## Calculated distance to the site's neighbours and change in volume per atom of point defects in crystals that contain iridium

This table holds distance to the site's neighbours and change in volume per atom for 14 point defects in crystals that contain iridium. The calculations used PBE as implemented in VASP 6.6.1.

| crystal | crystal structure | defect | mean distance to neighbours (Å) | change in volume (%) |
|---|---|---|---|---|
| Al2CuIr | Pmmm | 12.5% Si, −3% biaxial strain in the (100) plane | 2.7629 | 1.7 |
| SrIr2 | cubic Laves | 25% Ru | 2.7341 | 1.6 |
| IrSi | Pnma | As-doped, cell of 32 atoms | 2.6256 | 1.3 |
| ZnIr2Si2 | P-3m1 | 25% Ge | 2.4911 | 0.9 |
| Y5Ir3 | P4/ncc | La-doped, cell of 32 atoms | 3.1824 | 0.7 |
| Mn3Al3Ir2 | P-6m2 | 8.33% Zn | 2.6696 | 0.7 |
| NiPtIr2Si4 | Pm | 6.25% Ga | 2.6203 | 0.7 |
| Ti3Ir | Pm-3n | Pd-doped, cell of 32 atoms | 2.8346 | 0.4 |
| Ni3IrSi4 | Pm | 25% Al | 2.5177 | 0.1 |
| AlCoIr2 | P-3m1 | Ni-doped, cell of 32 atoms | 2.6911 | 0.0 |
| Al3Ir | P6_3/mmc | 4.17% Zn | 2.5449 | 0.0 |
| Pt4Ir | I4/m | 4.17% Ga | 2.7655 | -0.2 |
| Pd2Ir | CdI2 type | Cu-doped, cell of 27 atoms | 2.7494 | -0.4 |
| AlCu6Ir | P4/mmm | Ni-doped, cell of 32 atoms | 2.5808 | -0.9 |

Al2CuIr with 12.5% Si has the largest change in volume per atom, at 1.7 %. Ni-doped AlCu6Ir has the smallest change in volume per atom, at -0.9 %. In this set, the distance to the site's neighbours does not follow the change in volume per atom in any clear way.